For each of the 11 sheets that contain gallium below, the mean nearest-neighbour distance and band gap were calculated with PBEsol, using GPAW.

```
crystal	mean nearest-neighbour distance (Å)	band gap (eV)
GaIn2Bi3Te3Se6	2.807	0.7
GaIn2Sb3Te3Se6	2.774	0.4
Ga2Sb2Te5S	2.755	0.0
GaIn2As3Te3Se6	2.681	0.5
NaGaSeS	2.575	0.0
AlGa4In7Te2Se10	2.548	1.4
Ga4Te3Se	2.524	1.4
Al3GaIn2Te3Se3	2.524	2.0
AlGaTeSe	2.514	1.4
Al5GaSe6	2.446	2.0
AlGaInSe2S	2.425	2.1
```

There is a broad tendency for the band gap to fall as the mean nearest-neighbour distance rises, with some exceptions. Compare GaIn2Bi3Te3Se6 and NaGaSeS: the mean nearest-neighbour distance is larger for GaIn2Bi3Te3Se6 (2.807 Å as opposed to 2.575 Å), yet the band gap of GaIn2Bi3Te3Se6 is larger, at 0.7 eV against 0.0 eV. The mean nearest-neighbour distance ranges from 2.425 Å for AlGaInSe2S to 2.807 Å for GaIn2Bi3Te3Se6.